## Density of states near the Fermi level and substitution energy of point defects in crystals that contain silver

The data cover 19 point defects in crystals that contain silver. For each one the table gives the density of states near the Fermi level and substitution energy. We calculated them with PBE, using Quantum ESPRESSO 7.5.

```
crystal	crystal structure	defect	DOS within 0.4 eV of the Fermi level (states/eV per atom)	substitution energy (eV)
AgOsS3	R3c	W-doped, cell of 30 atoms	0.65	-1.2
Al2NiAgRu	I4mm	Pd-doped, cell of 25 atoms	0.42	-1.1
LiAg2AsO4	I-42m	Cd-doped, cell of 32 atoms	0.05	-0.8
MgAg	P4/mmm	Au-doped, +1.5% biaxial strain in the (001) plane, cell of 32 atoms	0.32	-0.8
ZnAg2	I4/mmm	Li-doped, cell of 27 atoms	0.26	-0.5
In4CuAg	I422	Li-doped, cell of 24 atoms	0.38	-0.5
LaAgPbSb	P4/nmm	Au-doped, cell of 32 atoms	0.57	-0.4
Ag	fcc	Zn-doped, cell of 27 atoms	0.26	-0.3
CaAg	Cmcm	Ga-doped, cell of 24 atoms	0.59	-0.1
MgAgSb	P4/nmm	Bi-doped, cell of 24 atoms	0.32	0.2
ZnAg6Si	Pmm2	In-doped, cell of 32 atoms	0.29	0.2
Zn2Ag3	R-3m	Hg-doped, cell of 35 atoms	0.29	0.3
LiAg	R-3m	Cu-doped, cell of 32 atoms	0.33	0.4
NaAgSn	P6_3/mmc	Al-doped, cell of 36 atoms	0.38	0.5
Al3CoAg2	P3m1	Ge-doped, cell of 24 atoms	0.49	0.5
Al2Cu2Ag	R3m	Hg-doped, cell of 35 atoms	0.32	0.7
Mg2CuAgSb2	R3m	Cd-doped, cell of 24 atoms	0.19	0.8
ScAg	CsCl type	Ti-doped, cell of 32 atoms	1.07	1.1
Al6CoAg3	P3m1	Pb-doped, cell of 30 atoms	0.30	1.4
```

Among these crystals, the substitution energy of Pb-doped Al6CoAg3 is highest, at 1.4 eV. The substitution energy of W-doped AgOsS3 is lowest, at -1.2 eV. The density of states near the Fermi level does not follow the substitution energy in any clear way in these data.

Only neutral defects are included. The energies assume exchange of atoms with the pure elements.